The table below lists the bulk modulus, density, Poisson's ratio and transverse speed of sound of 13 crystals of two elements, all calculated with EAM in LAMMPS 22 Jul 2025.

\begin{tabular}{lrrrrr}
\hline
crystal & structure & bulk modulus (GPa) & density (g/cm³) & Poisson's ratio & transverse speed of sound (km/s) \\
\hline
AgPb & P4/nmm & 58.9 & 11.088 & 0.385 & 1.148 \\
AuPd3 & Cu3Au type & 182.1 & 14.032 & 0.394 & 1.720 \\
Ag2Pd7 & P-31m & 170.6 & 11.710 & 0.384 & 1.918 \\
NiAg2 & Immm & 119.2 & 9.844 & 0.356 & 1.962 \\
ZrW & Cmmm & 171.0 & 12.319 & 0.357 & 2.092 \\
FePd4 & R-3m & 187.4 & 11.283 & 0.370 & 2.176 \\
Co3Pd & Imm2 & 177.9 & 9.650 & 0.357 & 2.416 \\
FeCo4 & I4/mmm & 163.2 & 8.618 & 0.354 & 2.473 \\
MgAl7 & P-6m2 & 84.2 & 2.534 & 0.408 & 2.551 \\
Ta3Mo5 & Im-3m & 236.1 & 12.949 & 0.318 & 2.745 \\
W2Mo5 & R-3m & 295.9 & 12.740 & 0.304 & 3.231 \\
WMo3 & Fm-3m & 300.1 & 12.426 & 0.308 & 3.257 \\
AlCo3 & Cu3Au type & 200.8 & 8.636 & 0.177 & 4.377 \\
\hline
\end{tabular}

The highest transverse speed of sound belongs to AlCo3 and the lowest transverse speed of sound to AgPb, with 4.377 km/s and 1.148 km/s respectively. As a rule, though not without exceptions, a crystal with a higher Poisson's ratio in this table has a lower transverse speed of sound. Not every crystal fits, though. MgAl7 has a Poisson's ratio of 0.408 against 0.356 for NiAg2, but its transverse speed of sound, at 2.551 km/s, is higher than the 1.962 km/s of NiAg2. The 3 crystals that contain silver have a mean transverse speed of sound of 1.676 km/s, compared with 2.704 km/s for the rest.